Here are the calculated lattice parameter a and density for 9 crystals of the WC type, obtained with MACE-MPA-0 in MACE.

<table>
<tr><th>crystal</th><th>a (Å)</th><th>density (g/cm³)</th></tr>
<tr><td>PtRu</td><td>2.76</td><td>16.804</td></tr>
<tr><td>IrMo</td><td>2.77</td><td>16.170</td></tr>
<tr><td>FePt</td><td>2.75</td><td>14.686</td></tr>
<tr><td>RhRu</td><td>2.73</td><td>12.164</td></tr>
<tr><td>HfV</td><td>3.03</td><td>10.555</td></tr>
<tr><td>TiIn</td><td>3.10</td><td>6.730</td></tr>
<tr><td>TiO</td><td>2.86</td><td>5.503</td></tr>
<tr><td>ScN</td><td>3.13</td><td>4.045</td></tr>
<tr><td>BeAl</td><td>2.71</td><td>2.425</td></tr>
</table>

In this table the density and the lattice parameter a show no clear relation. The lattice parameter a ranges from 2.71 Å for BeAl to 3.13 Å for ScN.